**Table of density and mean nearest-neighbour distance for crystals of three elements**

What follows is a table of density and mean nearest-neighbour distance for 14 crystals of three elements, computed with PBE in the unnamed code. The mean atomic mass column did not need any calculation, since it comes straight from the chemical formula.

```
crystal           structure  mean atomic mass (u)  density (g/cm³)  mean nearest-neighbour distance (Å)
Co3NiSi8               C2/m                  38.3            4.934                                 2.31
TiVZn6               P4/mmm                  61.4            7.021                                 2.71
Si20SnC3               P3m1                  29.9            2.712                                 2.18
NiRuSi4              P4/mmm                  45.4            5.282                                 2.38
Ga2InAs3              I-4m2                  79.8            5.175                                 2.53
Zr6NiTe2              P-62m                  95.7            7.450                                 2.83
HfNbSi2              Pmc2_1                  81.9            8.332                                 2.54
Ni4RuSi10              Immm                  41.1            4.979                                 2.35
Sc5Ga3O12                R3                  31.3            4.639                                 2.00
BaMoO3     cubic perovskite                  56.3            6.979                                 2.20
Ge2Se6C                C222                  70.1            3.754                                 2.20
Ga4GeS8                C2/m                  46.8            3.223                                 2.31
CuAg5Sn2               Immm                 105.0            8.693                                 2.82
CuSnO2                 Imma                  53.6            4.673                                 2.03
```

Zr6NiTe2 has the largest mean nearest-neighbour distance in the table, at 2.83 Å. The smallest mean nearest-neighbour distance belongs to Sc5Ga3O12, at 2.00 Å. On the whole, the mean nearest-neighbour distance goes up with the density: where the density is higher, the mean nearest-neighbour distance is mostly larger too. The tendency does not hold for BaMoO3 and Ni4RuSi10. Although BaMoO3 has a higher density (6.979 g/cm³ against 4.979 g/cm³), its mean nearest-neighbour distance (2.20 Å) is smaller than that of Ni4RuSi10 (2.35 Å). Likewise, CuSnO2 has a higher density than Ga4GeS8 (4.673 g/cm³ and 3.223 g/cm³), but the mean nearest-neighbour distance of CuSnO2 is smaller than that of Ga4GeS8, with 2.03 Å against 2.31 Å.